Below are the minimum direct gap, ionisation energy and electron affinity of 19 films with (100) faces, obtained from PBE calculations in Quantum ESPRESSO. Structural relaxation preceded these calculations and used PBEsol.

```
crystal	crystal structure	film	minimum direct gap (eV)	ionisation energy (eV)	electron affinity (eV)
Mg2SiSnO6(100)	–	10 Å, Sn at the surface	2.47	6.487	4.02
Pb3TeSeS(100)	I4mm	8.7 Å	0.87	4.590	3.85
HgGeSe2(100)	Pmn2_1	3.9 Å	0.59	5.487	5.23
ZrHfO4(100)	Pmmn	7.1 Å	3.63	5.778	2.21
HfWO4(100)	P2_1	9.8 Å	0.46	4.482	4.12
ZnSiN2(100)	Pna2_1	13.1 Å	2.12	5.533	3.41
HfSiO4(100)	P4/nbm	10.1 Å	4.17	7.477	3.33
VBS4(100)	I-4	5.0 Å	0.49	5.866	5.37
Zr2SO3(100)	–	10 Å, S at the surface	1.69	6.577	5.17
AlB2N3(100)	I-4m2	8.1 Å	1.48	5.351	3.87
SrZrO3(100)	Pnma	11.6 Å	3.67	5.861	2.19
AlPO4(100)	I-4	10.1 Å	3.96	8.352	4.39
SiO2(100)	P4_32_12	5.0 Å	5.81	8.523	2.76
Ga2O3(100)	–	12 Å, Ga at the surface	2.31	7.013	4.72
HfGeO4(100)	Cmmm	13.1 Å	1.31	7.886	6.57
Sc2AlN3(100)	Cmc2_1	16.0 Å	0.87	2.699	1.83
Bi2Se2O(100)	P4/nmm	8.1 Å	0.91	5.205	4.40
Si2Ge2AsN3O2(100)	–	10 Å, As at the surface	1.46	5.275	3.81
ZrO2(100)	–	10 Å, O at the surface	3.60	7.291	3.69
```

No crystal in the table exceeds SiO2(100) in minimum direct gap, at 5.81 eV, and none falls below HfWO4(100), at 0.46 eV. Ordered by ionisation energy, the crystals fall roughly into the same order of minimum direct gap.

The trend does not hold for HfGeO4(100) relative to ZrHfO4(100). The ionisation energy is higher for HfGeO4(100) (7.886 eV) than for ZrHfO4(100) (5.778 eV), while the minimum direct gap is smaller for HfGeO4(100) (1.31 eV) than for ZrHfO4(100) (3.63 eV). Averaged over the 3 crystals that contain selenium, the minimum direct gap is 0.79 eV, against 2.47 eV for the rest.